# A table of minimum direct gap and electron affinity for films that contain magnesium

Here we look at 8 films that contain magnesium. For each one, the table gives the minimum direct gap and electron affinity, calculated with HSE06@PBE using GPAW. The atomic positions and cell shapes come from an earlier relaxation with PBE.

```
crystal         crystal structure                   film  minimum direct gap (eV)  electron affinity (eV)
MgSiO3(001)                     –  7 Å, O at the surface                      5.0                   2.991
Mg2PBr(11-20)                 R3m                  8.5 Å                      2.0                   3.795
Sr2MgB2O6(100)               C2/m                 12.0 Å                      4.8                   0.944
MgHfN2(110)                 I-42d                  8.6 Å                      2.4                   2.338
MgZnF4(100)               P-42_1m                  9.5 Å                      6.9                   4.016
MgZrO3(11-20)                 R3c                  8.0 Å                      5.3                   2.522
MgZnSe2(11-20)                R3m                 12.4 Å                      2.9                   3.647
MgZnO2(010)                    Cm                  6.6 Å                      3.8                   3.396
```

In this table, the electron affinity and the minimum direct gap do not seem to be related in any clear way. The crystal with the largest minimum direct gap is MgZnF4(100) (6.9 eV), and the one with the smallest minimum direct gap is Mg2PBr(11-20) (2.0 eV).